We calculated the elastic constant C11, Young's modulus, volume per atom and Drude plasma energy of 13 crystals that contain tungsten with PBEsol, using the unnamed code. The results are given in the table.

| crystal | C11 (GPa) | Young's modulus (GPa) | volume per atom (Å³) | Drude plasma energy (eV) |
|---|---|---|---|---|
| NbWSi4 (P4/mmm) | 340 | 400 | 13.9 | 3.74 |
| NbWSiC (P3m1) | 321 | 260 | 13.0 | 3.89 |
| WSiAs (P4/nmm) | 242 | 222 | 15.2 | 4.43 |
| WMoC (I-4m2) | 715 | 480 | 12.1 | 4.75 |
| VWC2 (P-4m2) | 320 | 161 | 11.9 | 4.88 |
| NbNiWMo (F-43m) | 270 | 141 | 14.8 | 4.95 |
| TiWGe2 (P4mm) | 262 | 238 | 15.3 | 5.07 |
| TiTaRuW (F-43m) | 387 | 228 | 15.3 | 5.41 |
| TaWC (R3m) | 494 | 263 | 12.9 | 5.59 |
| NbWC (R3m) | 463 | 224 | 13.0 | 5.86 |
| Al2PtW (P4/mmm) | 339 | 227 | 14.5 | 6.44 |
| NbW4 (R-3m) | 469 | 353 | 16.0 | 7.24 |
| Ti2TaW (Heusler) | 219 | 104 | 16.1 | 7.79 |

The highest elastic constant C11 in the table is that of WMoC, 715 GPa. The lowest is that of Ti2TaW, 219 GPa. Crystals with a higher elastic constant C11 mostly have a higher Young's modulus as well. Compare NbWC and NbWSiC. The elastic constant C11 is 463 GPa for NbWC and 321 GPa for NbWSiC. The Young's modulus of NbWC, 224 GPa, is nevertheless lower than that of NbWSiC, 260 GPa. Crystals that contain carbon (5 of them) have a mean elastic constant C11 of 463 GPa, compared with 316 GPa for the others.